We calculated the band gaps of 12 crystals that contain sulfur with r2SCANh in VASP, and the table summarizes the results. The crystal structures had been relaxed with PBE+D3(BJ) before these calculations. Keep in mind that the mean atomic mass is taken from the formula and is not an outcome of the calculations.

| crystal | structure | mean atomic mass (u) | band gap (eV) |
|---|---|---|---|
| Al2Ga9InSe3S9 | P31m | 55 | 2.281 |
| GaS | R-3m | 51 | 2.397 |
| SnSeS | P3m1 | 77 | 1.147 |
| AlGa3SeS3 | P3m1 | 51 | 2.220 |
| GeSn3Se3S5 | Pm | 69 | 1.234 |
| In4Se3S | P-6m2 | 91 | 1.212 |
| Ga3InSeS3 | P3m1 | 62 | 2.149 |
| Ga2SeS | R3m | 63 | 2.030 |
| WS2 | R3m | 83 | 1.507 |
| Al2SeS | R3m | 41 | 2.111 |
| AlGa9In2Se3S9 | P31m | 59 | 2.288 |
| SnS2 | P6_3mc | 61 | 1.940 |

- The band gap is largest for GaS (2.397 eV) and smallest for SnSeS (1.147 eV).
- The band gap and the mean atomic mass tend to move in opposite directions here: a larger band gap usually comes with a lower mean atomic mass.
- Compare AlGa9In2Se3S9 with Al2SeS. Although AlGa9In2Se3S9 has the larger band gap (2.288 eV versus 2.111 eV), its mean atomic mass of 59 u is higher than the 41 u of Al2SeS.
- If we separate out the 6 crystals that contain gallium, their mean band gap comes to 2.228 eV, against 1.525 eV for the rest.